# Calculated mean nearest-neighbour distance and surface energy for films that contain calcium

The table lists mean nearest-neighbour distance and surface energy for 10 films that contain calcium, calculated at the PBEsol level with VASP 6.6.1.

\begin{tabular}{lrrrr}
\hline
crystal & crystal structure & film & mean nearest-neighbour distance (Å) & surface energy (J/m²) \\
\hline
CaBi2(110) & Cmcm & 9.1 Å & 3.150 & 0.615 \\
CaCd3(111) & Cu3Au type & 5.3 Å & 3.167 & 0.621 \\
CaCdAu2(110) & Heusler & 4.9 Å & 2.869 & 0.681 \\
Ca2AgGe(010) & Amm2 & 5.8 Å & 2.853 & 0.782 \\
CaGe2(11-20) & R-3m & 4.0 Å & 2.559 & 0.797 \\
Ca2N(11-20) & R-3m & 7.1 Å & 2.218 & 0.845 \\
SrCaTi2O6(100) & I-42m & 10.8 Å & 1.977 & 1.014 \\
CaNiAgP2(100) & I-4m2 & 6.1 Å & 2.440 & 1.050 \\
CaTiO3(100) & Pnma & 10.9 Å & 1.945 & 1.062 \\
CaLi4N2(110) & I4\_1/amd & 4.0 Å & 1.925 & 1.595 \\
\hline
\end{tabular}

The mean nearest-neighbour distance tends to run against the surface energy: a higher surface energy usually comes with a smaller mean nearest-neighbour distance. The tendency does not hold for CaCd3(111) and CaBi2(110). With a higher surface energy (0.621 J/m² against 0.615 J/m²), CaCd3(111) still has a larger mean nearest-neighbour distance (3.167 Å against 3.150 Å). The surface energies span 0.615 J/m² (CaBi2(110)) to 1.595 J/m² (CaLi4N2(110)).